Calculated values of maximum zone-centre phonon frequency without LO shift, mean nearest-neighbour distance, minimum optical phonon frequency and density for crystals of space group F-43m

The table below lists the maximum zone-centre phonon frequency without LO shift, mean nearest-neighbour distance, minimum optical phonon frequency and density of 19 crystals of space group F-43m. I calculated all values with MACE-MPA-0 in MACE 0.3.16.

| crystal | max. phonon at Γ, no LO shift (cm⁻¹) | mean nearest-neighbour distance (Å) | min. optical phonon at Γ (cm⁻¹) | density (g/cm³) |
|---|---|---|---|---|
| InAgAuPd | 140 | 2.86 | 95 | 12.091 |
| InCuAgAu | 148 | 2.83 | 88 | 11.496 |
| HfTaZnRe | 157 | 2.79 | 116 | 15.174 |
| ScZnAlPd | 244 | 2.77 | 93 | 6.202 |
| LiGaAgPt | 317 | 2.72 | 114 | 10.152 |
| Li2GaAu | 372 | 2.70 | 119 | 7.675 |
| TiAlCuIr | 286 | 2.64 | 100 | 9.659 |
| GaNiCuPt | 189 | 2.58 | 124 | 12.200 |
| Fe2PtSi | 248 | 2.56 | 162 | 10.803 |
| AlCoCuIr | 292 | 2.55 | 152 | 11.110 |
| FeMo4Se8 | 312 | 2.45 | 53 | 6.651 |
| SrHfNbPbO6 | 697 | 2.23 | −120 | 7.785 |
| SrDyCdSbO6 | 780 | 2.20 | −244 | 6.650 |
| CaLaAgTeO6 | 688 | 2.16 | −257 | 5.905 |
| LaTiFePbO6 | 574 | 2.14 | −189 | 7.258 |
| Be4TeS7 | 619 | 2.13 | −67 | 2.663 |
| BaCaLuAsO6 | 748 | 2.10 | −126 | 6.613 |
| BaTeO4 | 790 | 2.09 | −193 | 4.181 |
| MgTi4MnO8 | 606 | 2.02 | 103 | 4.155 |

On the whole, the mean nearest-neighbour distance is larger where the density is higher, though not in every case. AlCoCuIr and ScZnAlPd go against this: with 11.110 g/cm³ against 6.202 g/cm³, AlCoCuIr has the higher density, while its mean nearest-neighbour distance (2.55 Å) is smaller than that of ScZnAlPd (2.77 Å). The same kind of exception occurs with GaNiCuPt and LiGaAgPt. Although GaNiCuPt has a higher density (12.200 g/cm³, versus 10.152 g/cm³ for LiGaAgPt), its mean nearest-neighbour distance is smaller, namely 2.58 Å versus 2.72 Å. The mean density is 4.250 g/cm³ for the 3 crystals that contain tellurium and 9.105 g/cm³ for all other crystals here. The density ranges from 2.663 g/cm³ for Be4TeS7 to 15.174 g/cm³ for HfTaZnRe. In the table below I list a negative frequency wherever the calculation gave an imaginary one. An imaginary frequency means that the structure is not stable in this form.